### Calculated electron affinity and band gap of sheets that contain selenium

This table holds the electron affinity and band gap of 13 sheets that contain selenium. All values were computed in GPAW 26.7.0 at the PBE+D3 level. Before these calculations, the structures had been relaxed with PBE+D3(BJ).

| crystal | form | electron affinity (eV) | band gap (eV) |
|---|---|---|---|
| InCuP2Se6 | 2 layers | 4.84 | 0.81 |
| ZnSe | 2 layers | 3.74 | 2.02 |
| BiSbTeSe2 | 2 layers | 4.51 | 0.55 |
| As2Se3 | 2 layers | 4.15 | 0.76 |
| Sb4Te3Se3 | single layer | 4.41 | 0.38 |
| Sb2Se3 | single layer | 4.11 | 0.85 |
| SnSe2 | 5 layers | 5.30 | 0.52 |
| BiSb3Te5Se | 2 layers | 4.40 | 0.36 |
| Ga2SeS | 2 layers | 3.50 | 1.86 |
| InSe | parallel, Se over a hollow | 4.57 | 1.06 |
| GaIn2Se3 | single layer | 4.00 | 1.62 |
| Bi2Se3 | 2 layers | 5.08 | 0.48 |
| GaSe | single layer | 3.52 | 2.08 |

As a tendency, the crystals with the larger band gaps are those with the smaller electron affinities, with some exceptions. InCuP2Se6 and BiSb3Te5Se go the other way. Although the band gap of InCuP2Se6 is larger (0.81 eV versus 0.36 eV), its electron affinity of 4.84 eV is larger than the 4.40 eV found for BiSb3Te5Se. The band gap is largest for GaSe (2.08 eV) and smallest for BiSb3Te5Se (0.36 eV).